Summary of mean nearest-neighbour distance, density and net spin moment per atom for crystals of two elements

The following table summarises mean nearest-neighbour distance, density and net spin moment per atom for 8 crystals of two elements. The values were computed in VASP at the r2SCAN+rVV10 level. The mean atomic mass follows directly from the formula of each crystal and is not a calculated result.

```
crystal             mean nearest-neighbour distance (Å)  density (g/cm³)  mean atomic mass (u)  net moment per atom (μB)
Mn3Pb (Cu3Au type)                                2.936              8.6                  93.0                      2.97
VPt3 (Cu3Au type)                                 2.752             17.9                 159.0                      0.33
MnAl (P4/mmm)                                     2.629              5.1                  41.0                      1.32
CuBr2 (CdI2 type)                                 2.562              5.3                  74.5                      0.33
Ni3Pt (Cu3Au type)                                2.555             13.1                  92.8                      0.68
CrBr3 (R-3)                                       2.503              4.6                  72.9                      0.75
FeCl2 (C2/m)                                      2.454              3.3                  42.2                      0.00
VCl3 (R-3)                                        2.377              2.9                  39.3                      0.50
```

The density is highest for VPt3, with 17.9 g/cm³, and lowest for VCl3, with 2.9 g/cm³. A general tendency is seen: as the mean atomic mass becomes higher, the density mostly becomes higher too. The tendency does not hold for Mn3Pb compared with Ni3Pt. With mean atomic mass values of 93.0 u and 92.8 u, their densities are 8.6 g/cm³ and 13.1 g/cm³, so the density of Mn3Pb is lower. Despite the heavier atoms of Mn3Pb, its density is lower than that of Ni3Pt. The volume per atom is larger (17.890 Å³ against 11.799 Å³), and since density is mass over volume per atom, this accounts for the difference.